### Density of states near the Fermi level, work function and net spin moment per atom of films that contain tellurium: calculated values

Using Quantum ESPRESSO and PBEsol, we determined the density of states near the Fermi level, work function and net spin moment per atom of 9 films that contain tellurium. The table summarizes these results.

```json
[
  {"crystal": "Cr3Te2Se(10-10)", "crystal structure": "–", "film": "10 Å, Se at the surface", "DOS within 0.2 eV of the Fermi level (states/eV per atom)": 0.61, "work function (eV)": 4.61, "net moment per atom (μB)": 1.885},
  {"crystal": "MnNiTe2(10-10)", "crystal structure": "P-3m1", "film": "6.9 Å", "DOS within 0.2 eV of the Fermi level (states/eV per atom)": 0.62, "work function (eV)": 4.57, "net moment per atom (μB)": 0.866},
  {"crystal": "MnPdTe2(10-10)", "crystal structure": "P-3m1", "film": "3.6 Å", "DOS within 0.2 eV of the Fermi level (states/eV per atom)": 0.63, "work function (eV)": 4.69, "net moment per atom (μB)": 0.986},
  {"crystal": "Cr3Te2S(10-10)", "crystal structure": "–", "film": "10 Å, S at the surface", "DOS within 0.2 eV of the Fermi level (states/eV per atom)": 0.64, "work function (eV)": 4.58, "net moment per atom (μB)": 1.908},
  {"crystal": "MnCrTe2(11-20)", "crystal structure": "P-3m1", "film": "6.1 Å", "DOS within 0.2 eV of the Fermi level (states/eV per atom)": 0.64, "work function (eV)": 4.28, "net moment per atom (μB)": 1.843},
  {"crystal": "Mn3P2Te(100)", "crystal structure": "–", "film": "8 Å, Te at the surface", "DOS within 0.2 eV of the Fermi level (states/eV per atom)": 0.73, "work function (eV)": 4.50, "net moment per atom (μB)": 1.143},
  {"crystal": "CrFeTe2(10-10)", "crystal structure": "P-3m1", "film": "6.9 Å", "DOS within 0.2 eV of the Fermi level (states/eV per atom)": 0.97, "work function (eV)": 4.56, "net moment per atom (μB)": 1.312},
  {"crystal": "MnFeTe2(10-10)", "crystal structure": "P-3m1", "film": "3.5 Å", "DOS within 0.2 eV of the Fermi level (states/eV per atom)": 1.10, "work function (eV)": 4.57, "net moment per atom (μB)": 1.545},
  {"crystal": "Fe3TeSe2(10-10)", "crystal structure": "–", "film": "10 Å, Te at the surface", "DOS within 0.2 eV of the Fermi level (states/eV per atom)": 1.15, "work function (eV)": 4.62, "net moment per atom (μB)": 0.983}
]
```

We found no systematic connection between the work function and the net spin moment per atom here. For the 4 crystals that contain chromium, the mean net spin moment per atom came to 1.737 μB. For the remaining crystals it came to 1.105 μB. Among these crystals, the net spin moment per atom was largest for Cr3Te2S(10-10), with 1.908 μB, and smallest for MnNiTe2(10-10), with 0.866 μB.